## The net spin moments per atom of crystals that contain ruthenium

Using BLYP in Quantum ESPRESSO, we obtain the net spin moments per atom of 6 crystals that contain ruthenium. The table below lists the results. A relaxation with PBEsol provides the crystal structures used here. The formula fixes the mean atomic mass, so this column does not depend on the calculations.

| crystal | net moment per atom (μB) | mean atomic mass (u) |
|---|---|---|
| CoRu (CsCl type) | 0.8 | 80 |
| MnGa2Ru (P4/mmm) | 0.6 | 74 |
| CoRu (P3m1) | 0.6 | 80 |
| CoRu (R-3m) | 0.5 | 80 |
| CuRu3 (Cu3Au type) | 0.4 | 92 |
| Ba2TaRuO6 (Fm-3m) | 0.1 | 65 |

In this table, the mean atomic mass does not follow the net spin moment per atom in any clear way.